The density of states near the Fermi level and substitution energy of arsenic-doped crystals

Below, 10 arsenic-doped crystals are compared by their density of states near the Fermi level and substitution energy, each calculated with PBE as implemented in GPAW 26.7.0.

```
crystal   crystal structure                                                                defect  DOS within 0.4 eV of the Fermi level (states/eV per atom)  substitution energy (eV)
MoP                 WC type  As-doped, −0.8% biaxial strain in the (0001) plane, cell of 36 atoms                                                      0.401                       1.1
Mo3Si                 Pm-3n                                            As-doped, cell of 32 atoms                                                      0.514                       1.1
Si4GeSn3                 Cm                                            As-doped, cell of 32 atoms                                                      0.134                       0.4
BaAl2P2            P6_3/mmc                                            As-doped, cell of 30 atoms                                                      0.103                       0.1
LaRuSi               P4/nmm                                            As-doped, cell of 24 atoms                                                      0.680                      -0.2
NaAlSi                 Cmme     As-doped, −1% biaxial strain in the (110) plane, cell of 24 atoms                                                      0.152                      -0.9
NiSi2              fluorite                                            As-doped, cell of 24 atoms                                                      0.291                       0.8
VCo2Si6               P-3m1                                            As-doped, cell of 36 atoms                                                      0.446                       0.3
Si2Ge3Sn               P3m1                                            As-doped, cell of 24 atoms                                                      0.160                       0.4
AuSb2                  Pa-3                                            As-doped, cell of 24 atoms                                                      0.435                       0.2
```

For these crystals, the density of states near the Fermi level and the substitution energy appear to vary independently of each other. The energies below are for neutral defects, where atoms are exchanged with the pure elements.